### Crystals that contain hafnium, computed effective electron mass, effective hole mass and band gap

For 7 crystals that contain hafnium, effective electron mass, effective hole mass and band gap were calculated with MS2, using GPAW. The results are tabulated below. The crystal structures used here had been relaxed with r2SCAN.

| crystal | electron mass (mₑ) | hole mass (mₑ) | band gap (eV) |
|---|---|---|---|
| HfO2 (fluorite) | 0.833 | 0.702 | 4.03 |
| CaHfAl2O6 (P4/mmm) | 0.577 | 0.814 | 2.37 |
| BaHfAl2O6 (P4/mmm) | 0.535 | 1.909 | 2.23 |
| HfAl2PbO6 (P4/mmm) | 0.494 | 0.443 | 2.17 |
| HfSiO4 (P-4m2) | 0.342 | 3.494 | 2.83 |
| HfTiPb2O6 (P4mm) | 0.308 | 0.512 | 2.48 |
| HfSnO4 (P-4m2) | 0.290 | 1.610 | 2.24 |

The largest band gap in the table belongs to HfO2 (4.03 eV), the smallest to HfAl2PbO6 (2.17 eV). Sorting by band gap gives no recognisable pattern in effective electron mass. BaHfAl2O6 (2.23 eV) and HfSnO4 (2.24 eV) are close in band gap, yet their effective electron mass is 0.535 mₑ and 0.290 mₑ.